## Calculated volume per atom, density and maximum atomic spin moment of crystals that contain copper

Quantum ESPRESSO 7.5 calculations with PBEsol supplied the volume per atom, density and maximum atomic spin moment of the 8 crystals that contain copper tabulated below.

| crystal | volume per atom (Å³) | density (g/cm³) | max. spin moment of an atom (μB) |
|---|---|---|---|
| Li3NbCu4O8 (C2/m) | 9.545 | 5.4 | 0.547 |
| ZnCr4CuO8 (I-4m2) | 9.988 | 5.5 | 2.150 |
| Ni3Cu (R-3m) | 10.570 | 9.4 | 0.669 |
| Fe2CoCu (Cmmm) | 11.008 | 8.8 | 2.545 |
| CoCu3 (I4/mmm) | 11.077 | 9.4 | 1.426 |
| CoCu2Ag (Pmm2) | 12.553 | 9.7 | 1.611 |
| Ta2FeCuO7 (C2) | 12.768 | 7.0 | 3.620 |
| Mn4Cu4As3P (Amm2) | 13.028 | 7.8 | 2.756 |

Between Li3NbCu4O8, at 0.547 μB, and Ta2FeCuO7, at 3.620 μB, lie all other maximum atomic spin moments of the table. The volume per atom and the maximum atomic spin moment mostly rise together in this table. CoCu3 runs against this tendency: its volume per atom of 11.077 Å³ is larger than that of ZnCr4CuO8 (9.988 Å³), yet its maximum atomic spin moment, 1.426 μB, is smaller than the 2.150 μB of ZnCr4CuO8.